**Computed net spin moment per atom and density of crystals of three elements**

The table lists the net spin moment per atom and density of 10 crystals of three elements, calculated with PBE in VASP 6.6.1.

| crystal | structure | net moment per atom (μB) | density (g/cm³) |
|---|---|---|---|
| CaMn2As2 | P-3m1 | 0.000 | 4.8 |
| MgNi2O4 | Fddd | 0.000 | 4.8 |
| FeMoB | Fmmm | 0.000 | 8.3 |
| MnRuP2 | Pmc2_1 | 0.071 | 7.3 |
| FePdIr6 | P4/mmm | 0.306 | 19.1 |
| AlCo2Cu | P4/mmm | 0.320 | 7.5 |
| RbNiF3 | P6_3/mmc | 0.400 | 4.0 |
| Al3FeO6 | R3 | 0.500 | 4.2 |
| MnGe3Te4 | Cmmm | 0.625 | 6.2 |
| CrAgSe2 | R3m | 0.750 | 6.2 |

The density peaks at 19.1 g/cm³ for FePdIr6 and bottoms out at 4.0 g/cm³ for RbNiF3. Sorting by the density leaves the net spin moment per atom without any clear pattern. The mean density is 10.5 g/cm³ for the 3 crystals that contain iron and 5.8 g/cm³ for all others.